Lattice parameter a and density of states near the Fermi level of crystals of the CsCl type: calculated values

Calculations were carried out with VASP 6.6.1 at the PBEsol level for 16 crystals of the CsCl type. The lattice parameter a and density of states near the Fermi level obtained are listed below.

```
crystal  a (Å)  DOS within 0.2 eV of the Fermi level (states/eV per atom)
AgW      3.176                                                       1.22
MgNi     3.011                                                       0.58
AlPd     3.043                                                       0.32
CoSi     2.753                                                       0.89
ZrMo     3.301                                                       1.66
PtIr     3.097                                                       1.50
ThPb     3.881                                                       1.67
TmZn     3.502                                                       3.89
InIr     3.213                                                       0.60
ZnCu     2.914                                                       0.24
AlPt     3.060                                                       0.34
NbW      3.205                                                       0.57
LiLa     3.811                                                       1.57
NaSi     3.393                                                       0.40
LuY      3.895                                                       2.09
ZrPd     3.309                                                       1.14
```

The largest lattice parameter a in the table is found for LuY (3.895 Å), and the smallest for CoSi (2.753 Å). A higher density of states near the Fermi level is, in most cases, accompanied by a larger lattice parameter a. A departure from this tendency is seen for PtIr and NaSi. Although the density of states near the Fermi level of PtIr (1.50 states/eV per atom) is higher than that of NaSi (0.40 states/eV per atom), its lattice parameter a is smaller, at 3.097 Å against 3.393 Å.